The table lists the distance to the site's neighbours, substitution energy and change in volume per atom of 9 point defects in crystals that contain potassium, calculated with SevenNet-0 in SevenNet 0.13.0.

| crystal | crystal structure | defect | mean distance to neighbours (Å) | substitution energy (eV) | change in volume (%) |
|---|---|---|---|---|---|
| K4HgP2 | R-3m | Ba-doped, cell of 28 atoms | 3.6954 | −1.0 | −0.53 |
| KMgH3 | cubic perovskite | Rb-doped, cell of 40 atoms | 2.8746 | 0.2 | 0.77 |
| KFe2As2 | I4/mmm | Pt-doped, cell of 25 atoms | 2.5847 | −0.6 | 1.26 |
| KNbO3 | P4mm | Cl-doped, cell of 40 atoms | 2.5597 | 2.0 | 6.74 |
| KNaTa2O6 | P4/mmm | Cl-doped, cell of 40 atoms | 2.4582 | 3.1 | 5.44 |
| K3Ta2NbO9 | P4/mmm | Cl-doped, cell of 60 atoms | 2.4230 | 2.7 | 1.88 |
| K2TaNbO6 | Pmm2 | Zr-doped, cell of 40 atoms | 2.1233 | 0.5 | 1.70 |
| KLaRu2O6 | Amm2 | Ta-doped, cell of 30 atoms | 2.0167 | −6.4 | 1.35 |
| KO | P-62m | N-doped, cell of 36 atoms | 1.3329 | 2.5 | 2.45 |

Of the crystals listed, Cl-doped KNaTa2O6 has the highest substitution energy (3.1 eV) and Ta-doped KLaRu2O6 the lowest (−6.4 eV). As a tendency, the change in volume per atom is larger for the crystals with a higher substitution energy. Rb-doped KMgH3 does not follow this tendency: its substitution energy is higher than that of Ta-doped KLaRu2O6 (0.2 eV compared with −6.4 eV), yet its change in volume per atom is smaller (0.77 % compared with 1.35 %). The comparison of Cl-doped K3Ta2NbO9 with Cl-doped KNbO3 likewise departs from the trend: with a higher substitution energy of 2.7 eV against 2.0 eV, Cl-doped K3Ta2NbO9 still has a smaller change in volume per atom, 1.88 % compared with 6.74 %. Crystals that contain tantalum, 3 in this table, reach a mean substitution energy of 2.1 eV. The remaining crystals have a mean of −0.6 eV. All defects are treated as neutral. Their energies are given for atoms exchanged with the pure elements.